**Density and volume per atom for a set of crystals that contain tungsten**

The density and volume per atom listed here for 9 crystals that contain tungsten are calculated values (PBEsol, VASP). The mean atomic mass follows directly from each formula and is not an output of the calculations.

```
crystal            mean atomic mass (u)  density (g/cm³)  volume per atom (Å³)
TaRuW (Amm2)                        155            16.52                15.612
TaRu6W (P4/mmm)                     121            14.27                14.128
Ta4WMoC2N4 (Cm)                      90            14.23                10.535
NbWMo2Ge8 (Pmmm)                     87             9.60                15.134
NbWSi4 (I4_1/amd)                    65             7.76                13.879
HfWO5 (Pmn2_1)                       63             7.43                14.122
ReW3O12 (Amm2)                       58             7.03                13.734
WGeO4 (R-3m)                         53             3.15                28.130
Ti2NbWO8 (Immm)                      42             6.36                10.890
```

In this table, a higher mean atomic mass usually comes with a higher density. Not every pair fits. Although the mean atomic mass of WGeO4 is higher than that of Ti2NbWO8 (53 u, 42 u), its density, 3.15 g/cm³, is lower than the 6.36 g/cm³ of Ti2NbWO8. Density is mean atomic mass divided by volume per atom. For WGeO4 the heavier atoms are outweighed by a larger volume, 28.130 Å³ compared with 10.890 Å³ for Ti2NbWO8, so WGeO4 is less dense.